Memo on defect formation energy and maximum shift of a host atom of point defects in crystals that contain hafnium

I ran PET-OMAD-S calculations in UPET for 18 point defects in crystals that contain hafnium and collected their defect formation energy and maximum shift of a host atom in the table below.

```
crystal	crystal structure	defect	defect formation energy (eV)	max. shift of a host atom (Å)
HfTiCN	P4/mmm	N-on-C antisite, −1% biaxial strain in the (001) plane, cell of 32 atoms	-1.881	0.0
HfTaNbN3	P2_1/m	Ta vacancy, cell of 23 atoms	0.330	0.3
HfPtSi2	Pmc2_1	Si-on-Pt antisite, cell of 32 atoms	2.013	0.1
HfTa2NbC3	R3m	Hf vacancy, cell of 27 atoms	6.254	0.1
ScHfSi	P6_3/mmc	Hf vacancy, cell of 35 atoms	0.450	0.3
ZrHf4NbN6	P3m1	Nb-on-Hf antisite (site 3 of 4), cell of 36 atoms	1.431	0.0
HfTi2CN2	P3m1	N vacancy (next to 3 Hf and 3 Ti), cell of 23 atoms	3.381	0.1
ZrHfBe10	P6/mmm	Be vacancy (site 3 of 3), cell of 35 atoms	2.092	0.1
HfW5N6	P-31m	W vacancy (site 1 of 3), cell of 35 atoms	-0.115	0.3
ZrHfTi4N6	C2/m	Hf-on-Ti antisite (site 1 of 2), cell of 24 atoms	0.098	0.0
Hf2SnS6	–	S vacancy (next to 1 Hf and 2 Sn), sheet, cell of 26 atoms	1.608	0.5
Hf	hcp	Hf interstitial, cell of 37 atoms	4.261	0.4
HfZn2	cubic Laves	B interstitial, cell of 25 atoms	1.342	0.6
Zr4HfCN4	R-3m	N vacancy (next to 3 Hf and 3 Zr), cell of 29 atoms	3.446	0.1
HfTiSi4	F222	Ti-on-Si antisite (10-fold site), cell of 36 atoms	0.657	0.2
Zr2Hf2N3	R3m	N vacancy (site 3 of 3), cell of 27 atoms	3.307	0.0
Zr3Hf2N5	R-3m	N interstitial, cell of 31 atoms	3.166	0.3
HfTi2N3	I4/mmm	Ti-on-Hf antisite, cell of 30 atoms	-0.050	0.0
```

The Hf vacancy in HfTa2NbC3 has the highest defect formation energy in the table, at 6.254 eV, and the N-on-C antisite in HfTiCN the lowest defect formation energy, at -1.881 eV. Comparing defect formation energy with maximum shift of a host atom across these crystals gives no recognisable trend. Crystals that contain titanium (5 of them) average 0.441 eV in defect formation energy, while the remaining ones average 2.276 eV.

For the defects, which are neutral, the energies assume exchange of atoms with the pure elements.